## Crystals of space group I-4, elastic constant C33, density, elastic constant C11 and elastic constant C12

This entry collects 10 crystals of space group I-4. For each one I list the elastic constant C33, density, elastic constant C11 and elastic constant C12, calculated in MACE at the MACE-MPA-0+D3(BJ) level. I should keep in mind that some of these crystals are only hypothetical. The calculations say nothing about whether they can be made.

| crystal | C33 (GPa) | density (g/cm³) | C11 (GPa) | C12 (GPa) |
|---|---|---|---|---|
| ZrHfGe2O8 | 318.56 | 7.1 | 400 | 153 |
| HfTiGe2O8 | 280.69 | 6.9 | 422 | 157 |
| NaLaAu4O8 | 206.99 | 9.3 | 111 | 54 |
| Ba2SiGeN4 | 114.44 | 6.0 | 238 | 68 |
| Mg4NbAlO8 | 113.48 | 3.2 | 100 | 85 |
| Cu2HgSiSe4 | 76.05 | 6.2 | 82 | 57 |
| SiGeO4 | 69.42 | 3.0 | 67 | -18 |
| Al2AsPO8 | 52.49 | 2.5 | 38 | 0 |
| GaInCdSe4 | 52.49 | 5.4 | 52 | 30 |
| CaCu2GeTe4 | 46.18 | 5.2 | 47 | 40 |

I get the lowest density for Al2AsPO8 (2.5 g/cm³) and the highest density for NaLaAu4O8 (9.3 g/cm³). I see a tendency for the density to be higher where the elastic constant C33 is higher.

Compare Mg4NbAlO8 and GaInCdSe4. The elastic constant C33 of Mg4NbAlO8 is higher (113.48 GPa against 52.49 GPa), and still its density is lower (3.2 g/cm³ against 5.4 g/cm³). SiGeO4 and CaCu2GeTe4 also go against the trend. SiGeO4 has the higher elastic constant C33 of the two (69.42 GPa against 46.18 GPa), but its density is lower than that of CaCu2GeTe4 (3.0 g/cm³ against 5.2 g/cm³). Ba2SiGeN4 and Mg4NbAlO8 have nearly the same elastic constant C33 (114.44 GPa and 113.48 GPa), but clearly different densities (6.0 g/cm³ and 3.2 g/cm³).